The values of net spin moment per atom and volume per atom shown here for 15 crystals that contain gadolinium were obtained from calculations with PBE+U, run in VASP. The mean atomic mass is not a result of the calculations, but follows directly from the chemical formula.

| crystal | structure | net moment per atom (μB) | mean atomic mass (u) | volume per atom (Å³) |
|---|---|---|---|---|
| Gd2MgSi2 | P4/mbm | 0.00 | 79 | 22.4 |
| Gd3Ge4Sn | P-62c | 0.00 | 110 | 23.6 |
| Gd2In17Ru4 | I-42m | 0.00 | 116 | 24.4 |
| Gd3MnGaS7 | P6_3 | 0.00 | 68 | 21.4 |
| Gd2Tl15Ge2 | R-3m | 0.00 | 186 | 32.8 |
| GdFe4C | P6/mmm | 0.03 | 65 | 12.7 |
| GdCo4P12 | Im-3 | 0.47 | 45 | 14.0 |
| RbGdZnF6 | P2_1/m | 0.78 | 47 | 16.4 |
| Ba3Gd2WO9 | Immm | 0.93 | 70 | 16.5 |
| GdIr4Ge2 | P4_2/mnm | 1.00 | 153 | 16.9 |
| Gd2Pd9Ge3 | C2/c | 1.03 | 106 | 17.1 |
| LaGd2Ni9 | R-3m | 1.11 | 82 | 14.9 |
| Gd6Al16Ir7 | Fm-3m | 1.51 | 94 | 17.6 |
| Gd2VB2 | Pnma | 2.69 | 77 | 19.1 |
| Gd5Mg2As6 | Pbam | 2.76 | 99 | 24.5 |

Within this set, there is no evident tendency linking net spin moment per atom with volume per atom.